## Calculated values of work function, mean nearest-neighbour distance and density of states near the Fermi level for films with (100) faces

The following table contains the calculated work function, mean nearest-neighbour distance and density of states near the Fermi level for 9 films with (100) faces. All values were obtained with PBEsol in VASP.

```
crystal          crystal structure                     film  work function (eV)  mean nearest-neighbour distance (Å)  DOS within 0.2 eV of the Fermi level (states/eV per atom)
OsO2(100)                   rutile                    4.5 Å                 5.3                                1.918                                                       0.89
Ca2MgZnPd(100)                Imm2                    8.7 Å                 3.3                                2.706                                                       0.65
SrNi2Ge2(100)               I4/mmm                    4.1 Å                 3.7                                2.430                                                       0.64
CsBa3Sr(100)                     –  11 Å, Cs at the surface                 2.1                                4.232                                                       1.43
Sr2CdPt2(100)                 Immm                    9.1 Å                 3.0                                2.789                                                       0.45
ZrHf2TaSi4(100)                  –  11 Å, Ta at the surface                 4.2                                2.612                                                       0.43
InSb(100)                        –  12 Å, Sb at the surface                 4.4                                3.014                                                       0.40
CoNiCu2(100)                 I-4m2                    3.5 Å                 4.8                                2.358                                                       1.09
CrP2(100)                        –   7 Å, Cr at the surface                 4.7                                2.296                                                       0.58
```

The largest work function in the set belonged to OsO2(100), at 5.3 eV, while CsBa3Sr(100) had the smallest work function, at 2.1 eV. In most cases, a larger mean nearest-neighbour distance was accompanied by a smaller work function. An exception was InSb(100), whose mean nearest-neighbour distance of 3.014 Å exceeded the 2.706 Å of Ca2MgZnPd(100), while its work function of 4.4 eV was larger than the 3.3 eV of Ca2MgZnPd(100). Averaged over the 3 crystals that contain strontium, the work function was 2.9 eV, whereas the average over the rest was 4.5 eV.